Each row of the table is one of 12 crystals that contain lithium, and the columns give the density, mean nearest-neighbour distance and formation energy. These numbers were not measured but calculated, with PET-OMAD-S in UPET.

\begin{tabular}{lrrr}
\hline
crystal & density (g/cm³) & mean nearest-neighbour distance (Å) & formation energy (eV/atom) \\
\hline
LiAsSe2 (Cm) & 4.85 & 2.47 & -0.554 \\
Li2Sn5 (P4/mbm) & 6.30 & 3.01 & -0.238 \\
KLiZnS2 (I-4m2) & 2.93 & 2.57 & -1.153 \\
Li3NbTe4 (P-43m) & 3.80 & 2.67 & -0.602 \\
K7LiS4 (P-43m) & 1.83 & 3.06 & -1.051 \\
LiCuRhBi (F-43m) & 10.15 & 2.73 & -0.079 \\
SrLi2GeS4 (I-42m) & 3.08 & 2.38 & -1.287 \\
NaLiSc2S4 (P4/mmm) & 2.90 & 2.54 & -1.659 \\
LiGaS2 (Pmmm) & 2.75 & 2.39 & -0.629 \\
Li4BN2Cl (P4/mmm) & 1.26 & 1.87 & -0.903 \\
LiZnPSe4 (I-4) & 4.09 & 2.30 & -0.484 \\
LiLaCdSb2 (Pmmm) & 6.56 & 3.00 & -0.583 \\
\hline
\end{tabular}

Of all the crystals in the table, LiCuRhBi has the highest formation energy, at -0.079 eV/atom, and NaLiSc2S4 has the lowest formation energy, at -1.659 eV/atom. There is a tendency in the table: where the formation energy is higher, the density is usually higher as well. It is a tendency, not a strict law, so some crystals may not follow it. One exception is given by LiGaS2 and SrLi2GeS4, with values of formation energy of -0.629 eV/atom and -1.287 eV/atom and values of density of 2.75 g/cm³ and 3.08 g/cm³. Here the crystal with the higher formation energy, LiGaS2, has the lower density. We can split the table into two groups. The 5 crystals that contain sulfur have an average formation energy of -1.156 eV/atom, and the other crystals average -0.492 eV/atom.